The table below lists the net spin moments per atom of 8 crystals that contain oxygen, calculated at the optB88-vdW level with SIESTA 5.4.2. Structural relaxation was carried out separately, with PBEsol, prior to these calculations. Unlike the other columns, the mean atomic mass is fixed by the formula and not calculated.

| crystal | structure | mean atomic mass (u) | net moment per atom (μB) |
|---|---|---|---|
| LiMgMn3ZnO8 | R3m | 28 | 0.6 |
| V2O3 | Ia-3 | 30 | 0.8 |
| Mn2O3 | Ia-3 | 32 | 1.6 |
| Co3O4 | Fd-3m | 34 | 0.4 |
| MnCuO2 | P-1 | 38 | 0.0 |
| HfV3O8 | Pmmm | 38 | 0.2 |
| HfTiNb2O8 | Pmm2 | 45 | 0.0 |
| VRuBi2O6 | P4/mmm | 67 | 0.1 |

Crystals whose mean atomic mass is higher mostly show a smaller net spin moment per atom. This does not hold for every pair. Mn2O3 has the higher mean atomic mass (32 u against 28 u for LiMgMn3ZnO8), yet its net spin moment per atom is larger: 1.6 μB against 0.6 μB.